Calculated volume per atom, density and formation energy of crystals that contain fluorine

For 20 crystals that contain fluorine, we calculated volume per atom, density and formation energy with PET-MAD-S 1.6 in UPET 0.3.1. The results are in the table. The mean atomic mass was not computed. It is taken from each formula.

```
crystal            volume per atom (Å³)  density (g/cm³)  mean atomic mass (u)  formation energy (eV/atom)
Cd3Cl4F2 (I4/mmm)                27.300             3.49                 57.45                      -1.585
Cs2RbAgF6 (Fm-3m)                20.926             4.55                 57.31                      -2.306
Cs2PtF6 (P-3m1)                  18.693             5.67                 63.88                      -2.422
CsNbF6 (R-3)                     18.163             3.88                 42.48                      -3.448
Tl3SiF7 (P4/mbm)                 16.419             7.12                 70.38                      -2.706
NaTlF2 (R-3m)                    16.379             6.73                 66.34                      -2.372
Rb2AgPdF6 (Fm-3m)                16.246             5.10                 49.92                      -2.152
Cu2AsF (P-4m2)                   15.229             6.02                 55.25                      -0.469
AuHF2 (P4/mmm)                   15.187             6.45                 58.99                      -0.621
LaScF6 (P2/m)                    14.803             4.18                 37.23                      -4.214
AgSnF6 (P-1)                     14.596             4.84                 42.57                      -2.140
Cd2SnF6 (Cmcm)                   14.007             6.03                 50.84                      -2.441
RbAlF4 (P4/mmm)                  13.991             3.73                 31.41                      -3.665
K3Mg2CdF9 (P-3m1)                13.825             3.60                 29.95                      -3.305
BaSiF6 (P2/m)                    13.689             4.24                 34.93                      -2.934
KAlF4 (P4/mbm)                   12.972             3.03                 23.68                      -3.666
Re2N3F3 (C2)                     12.670             7.72                 58.93                      -0.979
InBSF4 (F-43m)                   12.630             4.39                 33.38                      -2.075
AgSiF6 (P-1)                     12.161             4.27                 31.24                      -2.571
Na3Cu2F5 (I4/mmm)                11.868             4.07                 29.11                      -2.177
```

In most cases, the crystal with the higher mean atomic mass also has the larger volume per atom. The trend fails for Re2N3F3 and CsNbF6. Re2N3F3 has the higher mean atomic mass of the two, 58.93 u against 42.48 u. Still, its volume per atom is smaller, at 12.670 Å³ against 18.163 Å³.